# Crystals that contain ruthenium compared by volume per atom, density and formation energy

Given: the volume per atom, density and formation energy of 9 crystals that contain ruthenium, as calculated with r2SCAN in VASP.

| crystal | volume per atom (Å³) | density (g/cm³) | formation energy (eV/atom) |
|---|---|---|---|
| TaRuW (Amm2) | 15.9 | 16.2 | -0.0767 |
| Ru3Ge2 (P-6m2) | 15.5 | 9.6 | 0.0881 |
| PdRuGe2 (Pmn2_1) | 15.3 | 9.6 | -0.3776 |
| NiRu5 (P-3m1) | 13.1 | 11.9 | 0.0596 |
| Co2Ni2RuSi10 (R3m) | 13.1 | 5.2 | -0.3890 |
| AlCo2Ru (Heusler) | 12.4 | 8.3 | -0.2733 |
| Sr3Ti2RuO9 (P4/mmm) | 12.1 | 5.5 | -3.0275 |
| TiRuO3 (R-3) | 10.4 | 6.3 | -2.1599 |
| RuB2 (Pmmn) | 9.0 | 7.6 | -0.3101 |

Where the density is higher, the volume per atom tends to be larger as well. RuB2 breaks this tendency: its density is higher than that of Co2Ni2RuSi10 (7.6 g/cm³ against 5.2 g/cm³), yet its volume per atom is smaller (9.0 Å³ against 13.1 Å³). For any crystal, density equals mean atomic mass over volume per atom. In u and Å³ this ratio, times 1.6605, is in g/cm³. At 15.9 Å³, the volume per atom of TaRuW is the largest. At 9.0 Å³, that of RuB2 is the smallest.